## Crystals of space group P3m1 that contain copper, with calculated maximum atomic spin moment, degree of spin polarisation near the Fermi level and formation energy

VASP 6.6.1 was used to calculate the maximum atomic spin moment, degree of spin polarisation near the Fermi level and formation energy of 11 crystals of space group P3m1 that contain copper with PBE, and the results were entered in the table.

<table>
<tr><th>crystal</th><th>max. spin moment of an atom (μB)</th><th>degree of spin polarisation (%)</th><th>formation energy (eV/atom)</th></tr>
<tr><td>NiCu</td><td>0.5</td><td>50.21</td><td>0.01</td></tr>
<tr><td>AlCo2Cu</td><td>1.7</td><td>57.88</td><td>-0.01</td></tr>
<tr><td>Cu2BrN</td><td>0.2</td><td>28.11</td><td>0.43</td></tr>
<tr><td>CdCu3O4</td><td>0.4</td><td>20.65</td><td>-0.52</td></tr>
<tr><td>ZnCuO2</td><td>0.4</td><td>35.05</td><td>-0.90</td></tr>
<tr><td>CoCuPt</td><td>1.8</td><td>63.74</td><td>0.03</td></tr>
<tr><td>CoCuSe2</td><td>1.2</td><td>13.42</td><td>-0.09</td></tr>
<tr><td>ZnCd2CuO4</td><td>0.4</td><td>56.13</td><td>-0.90</td></tr>
<tr><td>MgCd2CuO4</td><td>0.4</td><td>56.23</td><td>-1.20</td></tr>
<tr><td>FeCuSeO</td><td>3.5</td><td>52.05</td><td>-0.41</td></tr>
<tr><td>FeCuTeO</td><td>3.4</td><td>62.22</td><td>-0.29</td></tr>
</table>

The formation energy of a crystal here gave no useful indication of its maximum atomic spin moment. For the 6 crystals that contain oxygen, the mean formation energy came to -0.70 eV/atom. The remaining crystals averaged 0.07 eV/atom. Of the crystals listed, Cu2BrN had the highest formation energy, 0.43 eV/atom, and MgCd2CuO4 had the lowest formation energy, -1.20 eV/atom.